## Aluminium-doped crystals: distance to the site's neighbours, change in volume per atom and substitution energy

This table gives calculated values of the distance to the site's neighbours, change in volume per atom and substitution energy for 15 aluminium-doped crystals. The calculations were carried out with PET-MAD-S 1.6 in UPET.

```
crystal,crystal structure,defect,mean distance to neighbours (Å),change in volume (%),substitution energy (eV)
In2Ag3BiO6,C2/m,"Al-doped, cell of 36 atoms",1.958,-3.225,-3.171
SiGeSn2O8,Imm2,"Al-doped, cell of 48 atoms",1.921,-1.516,-2.433
Cd2Hg2SeS3,R3m,"Al-doped, cell of 32 atoms",2.353,-1.633,-1.992
BaSnO3,cubic perovskite,"Al-doped, cell of 40 atoms",1.989,-1.948,-1.087
Nb2Cd3P4,P-43m,"Al-doped, cell of 36 atoms",2.397,-0.981,-0.799
PdIrGe,P4/nmm,"Al-doped, cell of 24 atoms",2.479,-0.251,-0.581
GaInPt,half-Heusler,"Al-doped, cell of 24 atoms",2.651,-0.118,-0.365
SiGe2,C2/m,"Al-doped, +0.5% biaxial strain in the (001) plane, cell of 36 atoms",2.444,0.208,0.125
Mg3AsP,Pmm2,"Al-doped, cell of 30 atoms",2.499,-0.725,0.127
Nb3Ge,Pm-3n,"Al-doped, cell of 32 atoms",2.892,0.246,0.340
Si7Ge3,Cm,"Al-doped, cell of 30 atoms",2.436,1.109,0.487
Hf5Ge3,P6_3/mcm,"Al-doped, cell of 32 atoms",2.928,0.364,0.850
Si4GeC2,R3m,"Al-doped, cell of 42 atoms",2.335,-0.048,0.950
Cr3Si,Pm-3n,"Al-doped, cell of 32 atoms",2.536,0.819,1.131
YB4,P4/mbm,"Al-doped, cell of 40 atoms",1.961,3.511,4.763
```

A larger change in volume per atom usually goes together with a higher substitution energy in this table. Not every pair follows this rule. With -1.516 % against -1.948 %, Al-doped SiGeSn2O8 has a larger change in volume per atom than Al-doped BaSnO3, but its substitution energy is lower: -2.433 eV compared with -1.087 eV.

The values of change in volume per atom span the interval between Al-doped In2Ag3BiO6, at -3.225 %, and Al-doped YB4, at 3.511 %. The 3 crystals that contain oxygen have a mean change in volume per atom of -2.230 %, compared with 0.208 % for the others.